For 6 crystals with the Heusler structure, the elastic constant C12, elastic constant C44 and minimum optical phonon frequency were calculated with vdW-DF-cx, using SIESTA 5.4.2, and are collected in the following table.

| crystal | C12 (GPa) | C44 (GPa) | min. optical phonon at Γ (cm⁻¹) |
|---|---|---|---|
| Ni2AgSn | 144.43 | 86.6 | 160.3 |
| LuTlCu2 | 91.40 | 69.2 | 120.0 |
| Li2CuSb | 56.22 | 56.2 | 61.3 |
| NaLi2P | 21.48 | 31.8 | 196.7 |
| NaLi2As | 17.16 | 23.9 | 143.6 |
| LiLuCu2 | 70.52 | 15.5 | 107.3 |

When the crystals are compared by minimum optical phonon frequency and by elastic constant C44, no clear connection between the two is found. For the 3 crystals that contain copper, the mean minimum optical phonon frequency is 96.2 cm⁻¹. For the remaining ones, it is 166.9 cm⁻¹. The minimum optical phonon frequency ranges from 61.3 cm⁻¹ for Li2CuSb to 196.7 cm⁻¹ for NaLi2P.